The table contains 7 crystals of space group P2/c together with their minimum direct gaps, which were calculated with LDA in SIESTA 5.4.2. Before these calculations, all structures had been relaxed with PBEsol. Unlike the other columns, the mean atomic mass did not come from the calculations, since it follows from the formula alone.

```
crystal   minimum direct gap (eV)  mean atomic mass (u)
LiGaW2O8                     3.07                    48
ZnWO4                        2.80                    52
TaAlO4                       3.75                    45
YTaO4                        4.28                    56
TaInO4                       3.65                    60
YNbO4                        3.69                    41
TaGaO4                       3.45                    52
```

Of all the crystals in the table, YTaO4 had the largest minimum direct gap (4.28 eV), and ZnWO4 had the smallest minimum direct gap (2.80 eV). Within this set of crystals, mean atomic mass and minimum direct gap showed no clear connection.

Splitting the table into the 4 crystals that contain tantalum and the rest gave a mean minimum direct gap of 3.78 eV for the first group and 3.19 eV for the second. In the series TaAlO4 3.75 eV, TaGaO4 3.45 eV, TaInO4 3.65 eV, only one element changed, moving down a group of the periodic table, but the minimum direct gap did not change in one direction throughout.